### Calculated density of states near the Fermi level and formation energy of crystals that contain bismuth

For 8 crystals that contain bismuth, the density of states near the Fermi level and formation energy were calculated with PBE using VASP 6.6.1, and the results are given in the table. Unlike the other quantities, the mean atomic mass was not calculated but derived from the formula.

| crystal | DOS within 0.2 eV of the Fermi level (states/eV per atom) | mean atomic mass (u) | formation energy (eV/atom) |
|---|---|---|---|
| TiAlBi2O6 (P4/mmm) | 0.29 | 59 | −1.9936 |
| PbBiO2 (P6_3/mmc) | 0.50 | 112 | −0.8022 |
| Ca2ZnBi2 (Ibam) | 0.10 | 113 | −0.6317 |
| LiNd2AgBi4 (P-4m2) | 1.24 | 155 | −0.6225 |
| GaPt6Bi (P4/mmm) | 0.51 | 181 | −0.2267 |
| SrAg4Bi2 (R-3m) | 0.17 | 134 | −0.2128 |
| Al2In3BiAs4 (R3m) | 0.10 | 91 | −0.1980 |
| GaCo4Bi (P-6m2) | 1.62 | 86 | 0.2890 |

The formation energy is highest for GaCo4Bi (0.2890 eV/atom) and lowest for TiAlBi2O6 (−1.9936 eV/atom). For the crystals considered here, density of states near the Fermi level and formation energy vary largely independently of each other.